# Values of band gap and mean nearest-neighbour distance for crystals of space group Cm

Each row holds one of 12 crystals of space group Cm. The columns give band gap and mean nearest-neighbour distance. The values come from calculations with AM05 in VASP.

```
crystal      band gap (eV)  mean nearest-neighbour distance (Å)
Mg2TeS               1.979                                 2.55
Ta2AsP               0.000                                 2.53
Ga3InSb2AsP          0.000                                 2.49
AlGaSe3              0.683                                 2.44
Al5AsP4              1.222                                 2.38
AlGaW2S8             0.000                                 2.32
AlGaS3               1.278                                 2.29
Y2AlIn3N6            0.620                                 2.19
Y2Sc3AlN6            0.220                                 2.15
TiN                  0.000                                 2.02
Y2AlGa3N6            1.730                                 1.97
AlGaO3               3.196                                 1.83
```

The mean nearest-neighbour distance is largest for Mg2TeS (2.55 Å). It is smallest for AlGaO3 (1.83 Å). The band gap does not follow the mean nearest-neighbour distance in any clear way here.